Listed in the table are the density, mean nearest-neighbour distance and formation energy of 9 crystals of three elements, computed with HSE06 using the unnamed code. The mean atomic mass was not obtained from the calculations but simply worked out from each formula.

```
crystal   structure  density (g/cm³)  mean nearest-neighbour distance (Å)  mean atomic mass (u)  formation energy (eV/atom)
Hf5NbC3        P31m            11.71                                2.235                113.49                     -0.6998
Ag7AuSn        Imm2            10.82                                2.916                118.97                     -0.0270
MnRu5Sn6       C2/m             8.99                                2.678                106.05                     -0.1902
Mg2TaO3       P-3m1             7.96                                2.092                 46.26                     -2.3140
Lu2SnTe       I-42d             6.16                                2.940                149.06                     -0.5693
Cd6SeS5       P-62m             6.01                                2.717                 76.14                     -0.6012
Ti5NbC3        P31m             5.16                                2.105                 40.92                     -0.7376
ZnGeSe3         R-3             5.16                                2.423                 74.98                     -0.3167
MgVO3          Cmcm             2.96                                1.817                 24.65                     -2.7871
```

The formation energy is highest for Ag7AuSn (-0.0270 eV/atom) and lowest for MgVO3 (-2.7871 eV/atom). The formation energy follows the mean nearest-neighbour distance fairly well here. In most pairs of crystals, the one with the larger mean nearest-neighbour distance also has the higher formation energy. Lu2SnTe and MnRu5Sn6 are an example that does not fit. Although the mean nearest-neighbour distance of Lu2SnTe is larger (2.940 Å, versus 2.678 Å for MnRu5Sn6), its formation energy is lower (-0.5693 eV/atom, versus -0.1902 eV/atom). The 3 crystals that contain tin have a mean formation energy of -0.2622 eV/atom, while the rest average -1.2427 eV/atom.